Volume per atom, minimum optical phonon frequency and maximum zone-centre phonon frequency without LO shift for a set of crystals of two elements

For 12 crystals of two elements I calculated the volume per atom, minimum optical phonon frequency and maximum zone-centre phonon frequency without LO shift with LDA, running the calculations in SIESTA 5.4.2. The table lists the results.

| crystal | structure | volume per atom (Å³) | min. optical phonon at Γ (cm⁻¹) | max. phonon at Γ, no LO shift (cm⁻¹) |
|---|---|---|---|---|
| TiH2 | fluorite | 6.83 | 1201.72 | 1339.09 |
| NbC | P6_3/mmc | 12.81 | 244.49 | 701.86 |
| Nb2N | CdI2 type | 13.26 | 163.93 | 559.94 |
| SiGe3 | Cmcm | 21.92 | 57.55 | 400.36 |
| Cu2Ag | cubic Laves | 12.85 | 87.08 | 369.65 |
| TiAl | WC type | 15.77 | 187.39 | 353.69 |
| TiAl2 | fluorite | 19.15 | 242.69 | 326.54 |
| Ni3Se2 | R32 | 14.40 | 160.49 | 293.36 |
| Mg3Sb2 | P-3m1 | 25.42 | 76.05 | 250.53 |
| Mg2Bi | I4/mmm | 24.60 | 59.32 | 215.64 |
| PtSb2 | Pa-3 | 22.39 | 75.02 | 200.46 |
| ZnAg | P4/mmm | 14.56 | 182.32 | 189.70 |

As a rule, the minimum optical phonon frequency is lower where the volume per atom is larger, though not in every case. Compare TiAl2 with Cu2Ag. With 19.15 Å³ against 12.85 Å³, TiAl2 has a larger volume per atom, yet its minimum optical phonon frequency of 242.69 cm⁻¹ is higher than the 87.08 cm⁻¹ of Cu2Ag. The volume per atom is largest for Mg3Sb2, at 25.42 Å³, and smallest for TiH2, at 6.83 Å³.